This entry recorded the substitution energy and maximum gap near the Fermi level of 10 point defects in crystals that contain oxygen. All values were calculated at the PBEsol level with the unnamed plane-wave code.

| crystal | crystal structure | defect | substitution energy (eV) | max. gap near the Fermi level (eV) |
|---|---|---|---|---|
| CaAl2O4 | P2_1/m | Sc-doped, cell of 28 atoms | 1.73 | 4.3 |
| TaSbO5 | Pm | N-doped, cell of 28 atoms | 4.55 | 1.1 |
| WMoO6 | P4cc | Nb-doped, cell of 32 atoms | -0.56 | 0.2 |
| LaAlO3 | R-3c | Cu-doped, cell of 70 atoms | 7.40 | 2.8 |
| SrSiO3 | cubic perovskite | Sn-doped, cell of 40 atoms | 3.46 | 2.5 |
| TiSnO4 | Cmmm | Zr-doped, cell of 24 atoms | -0.98 | 1.8 |
| MoPbO4 | I4_1/a | W-doped, cell of 24 atoms | -0.58 | 2.6 |
| MgAlInO4 | R3m | Si-doped, cell of 28 atoms | 2.36 | 2.4 |
| HfTi3O8 | Cm | Bi-doped, cell of 36 atoms | 7.18 | 1.2 |
| BaTiO3 | R3m | Ca-doped, cell of 45 atoms | 0.32 | 2.3 |

No crystal in the table exceeded Sc-doped CaAl2O4 in maximum gap near the Fermi level, which came to 4.3 eV, and none fell below Nb-doped WMoO6, at 0.2 eV. Sorting the crystals by substitution energy left their values of maximum gap near the Fermi level without any clear pattern. Divided into the 3 crystals that contain aluminium and the remaining ones, the table gave mean values of maximum gap near the Fermi level of 3.2 eV and 1.7 eV. Defect energies were calculated for neutral defects, with atoms exchanged with the pure elements.